### Crystals of space group P3m1 that contain antimony compared by minimum optical phonon frequency, maximum zone-centre phonon frequency without LO shift and lattice parameter a

The table below lists the minimum optical phonon frequency, maximum zone-centre phonon frequency without LO shift and lattice parameter a of 14 crystals of space group P3m1 that contain antimony, calculated with PBEsol in SIESTA.

```
crystal     min. optical phonon at Γ (cm⁻¹)  max. phonon at Γ, no LO shift (cm⁻¹)   a (Å)
AlGa2SbAs2                            46.01                                   335  4.1522
Al3BiSbP                              36.76                                   416  4.2525
Al3SbAs2                              51.87                                   370  4.1436
In3SbP2                               34.50                                   312  4.3205
In3SbAsP                              33.15                                   304  4.3722
GaBSbAs                               33.08                                   706  3.3378
AlGaInSb3                             34.32                                   315  4.4536
GaIn2SbAs2                            37.32                                   247  4.3318
B2SbN                               -128.58                                   962  3.2004
GaAlSb2                               43.08                                   320  4.3492
AlGaSbP                               49.70                                   420  4.1128
AlInSbN                               60.22                                   650  3.9055
InAuSb2                               20.67                                   181  4.2912
AlBSb2                                50.00                                   546  3.9951
```

Looking at the lattice parameter a, B2SbN is at the low end of the table with 3.2004 Å and AlGaInSb3 at the high end with 4.4536 Å. The lattice parameter a mostly falls as the maximum zone-centre phonon frequency without LO shift rises.

It does not hold for AlGaInSb3 and InAuSb2. Here the crystal with the higher maximum zone-centre phonon frequency without LO shift, AlGaInSb3 (315 cm⁻¹ against 181 cm⁻¹), is also the one whose lattice parameter a is larger (4.4536 Å against 4.2912 Å). The same break in the trend shows up for GaAlSb2 and In3SbP2. Although GaAlSb2 has the higher maximum zone-centre phonon frequency without LO shift of the two (320 cm⁻¹ versus 312 cm⁻¹), its lattice parameter a (4.3492 Å) is larger than that of In3SbP2 (4.3205 Å).

Keep in mind that the table lists imaginary frequencies as negative values, and that a structure with an imaginary frequency is not stable in this form.